### Table of elastic constant C12, elastic constant C33 and minimum optical phonon frequency for crystals of space group P4/mmm that contain bismuth

Calculated elastic constant C12, elastic constant C33 and minimum optical phonon frequency for 9 crystals of space group P4/mmm that contain bismuth. Method MACE-MPA-0, program MACE.

```
crystal      C12 (GPa)  C33 (GPa)  min. optical phonon at Γ (cm⁻¹)
KSn2BiO6          75.3        290                             -144
Zr2AuBiO6         79.6        281                             -161
Sr2TiBiO6         57.4        275                             -264
Ce2AlBiO6        156.9        261                             -251
NaRu2BiO6         98.1        260                             -136
CsNb2BiO7         17.0         96                             -202
ZrZn4Bi2As2       41.7         79                               21
LiPd4Bi2P         33.8         69                              -95
InTlBi2           32.4         39                               34
```

The highest minimum optical phonon frequency belongs to InTlBi2 (34 cm⁻¹) and the lowest to Sr2TiBiO6 (-264 cm⁻¹). Crystals with a higher minimum optical phonon frequency mostly have a lower elastic constant C33.

Exception: KSn2BiO6 has the higher minimum optical phonon frequency (-144 cm⁻¹ vs -251 cm⁻¹ for Ce2AlBiO6), but its elastic constant C33 is higher (290 GPa vs 261 GPa). 6 crystals contain oxygen. Their mean minimum optical phonon frequency is -193 cm⁻¹, against -13 cm⁻¹ for the rest. In the table below, a negative phonon frequency stands for an imaginary one. Where such a value appears, the structure is not stable as given. Caveat: some of these crystals exist only on paper, and calculations of this kind do not show which of them can be made.